I calculated the density and mean nearest-neighbour distance of 8 crystals that contain hafnium with SevenNet-l3i5+D3(BJ), running SevenNet, and set out the values in the table below.

```json
[
  {"crystal": "HfTiS4 (P2/m)", "density (g/cm³)": 5.0, "mean nearest-neighbour distance (Å)": 2.45},
  {"crystal": "HfSeS (P2/m)", "density (g/cm³)": 6.9, "mean nearest-neighbour distance (Å)": 2.58},
  {"crystal": "HfCl4 (P2/c)", "density (g/cm³)": 3.9, "mean nearest-neighbour distance (Å)": 2.38},
  {"crystal": "ZrHf2Se6 (R-3)", "density (g/cm³)": 6.9, "mean nearest-neighbour distance (Å)": 2.67},
  {"crystal": "HfTi2Pb3O9 (Cmmm)", "density (g/cm³)": 8.9, "mean nearest-neighbour distance (Å)": 2.10},
  {"crystal": "Ba2ZrHf2TiPb2O12 (Fmmm)", "density (g/cm³)": 8.1, "mean nearest-neighbour distance (Å)": 2.21},
  {"crystal": "HfTiF8 (P2)", "density (g/cm³)": 4.3, "mean nearest-neighbour distance (Å)": 1.88},
  {"crystal": "HfO2 (rutile)", "density (g/cm³)": 9.3, "mean nearest-neighbour distance (Å)": 2.09}
]
```

The density gives little indication of the mean nearest-neighbour distance here. The two do not appear to be related in any clear way.